# Summary of calculated Young's modulus, bulk modulus, formation energy and maximum zone-centre phonon frequency without LO shift in crystals of three elements

Here we summarize MACE-MPA-0 calculations in MACE 0.3.16 of the Young's modulus, bulk modulus, formation energy and maximum zone-centre phonon frequency without LO shift for 18 crystals of three elements.

| crystal | structure | Young's modulus (GPa) | bulk modulus (GPa) | formation energy (eV/atom) | max. phonon at Γ, no LO shift (cm⁻¹) |
|---|---|---|---|---|---|
| ZrV3N4 | Pm-3m | 240.31 | 236.91 | −1.106 | 579.26 |
| Lu2ZnS4 | spinel | 78.44 | 69.03 | −1.696 | 352.41 |
| BeTeO4 | I-4 | 47.49 | 27.16 | −1.551 | 788.93 |
| Ru2SiC | P2_1 | 171.24 | 150.12 | 0.097 | 515.24 |
| PdRu3Si4 | Amm2 | 193.18 | 167.76 | −0.470 | 357.77 |
| Al2PtIr | P4/mmm | 227.12 | 241.79 | −0.940 | 351.96 |
| HfAlN | P31m | 156.26 | 171.83 | −0.778 | 352.82 |
| Co7SiGe | P3m1 | 163.75 | 222.62 | −0.125 | 297.42 |
| YAlO3 | R3 | 186.62 | 151.00 | −3.238 | 670.03 |
| CoRh7Ru6 | P3m1 | 404.37 | 304.26 | 0.037 | 251.64 |
| SrRuO3 | C2/m | 47.12 | 114.68 | −1.892 | 638.86 |
| LuScO3 | C2/m | 144.42 | 141.34 | −3.695 | 630.37 |
| InAuSb2 | P3m1 | 27.52 | 45.02 | 0.000 | 164.05 |
| TaNb7P8 | P2/m | 152.08 | 116.54 | −0.608 | 372.84 |
| LaSc3O6 | R3 | 169.10 | 135.99 | −3.635 | 618.84 |
| Nb2PtRu | P4/mmm | 172.43 | 196.69 | −0.372 | 182.32 |
| Ta10Si3Ge3 | Fmm2 | 328.32 | 251.15 | −0.471 | 412.35 |
| B5As2P3 | R3m | 236.22 | 168.48 | −0.234 | 575.03 |

On the whole, a higher formation energy goes with a lower maximum zone-centre phonon frequency without LO shift, but not in every case. The trend does not hold for Ru2SiC and Al2PtIr. With 0.097 eV/atom against −0.940 eV/atom, Ru2SiC has the higher formation energy, and still its maximum zone-centre phonon frequency without LO shift, at 515.24 cm⁻¹, is higher than that of Al2PtIr, at 351.96 cm⁻¹.

Comparing B5As2P3 with Lu2ZnS4 gives a further exception. The formation energy is higher for B5As2P3 (−0.234 eV/atom against −1.696 eV/atom), but the maximum zone-centre phonon frequency without LO shift of B5As2P3 is higher (575.03 cm⁻¹ against 352.41 cm⁻¹). In this table, BeTeO4 has the highest maximum zone-centre phonon frequency without LO shift, at 788.93 cm⁻¹, and InAuSb2 the lowest, at 164.05 cm⁻¹. Taking only the 5 crystals that contain oxygen, the mean maximum zone-centre phonon frequency without LO shift is 669.41 cm⁻¹. The remaining crystals average 366.55 cm⁻¹.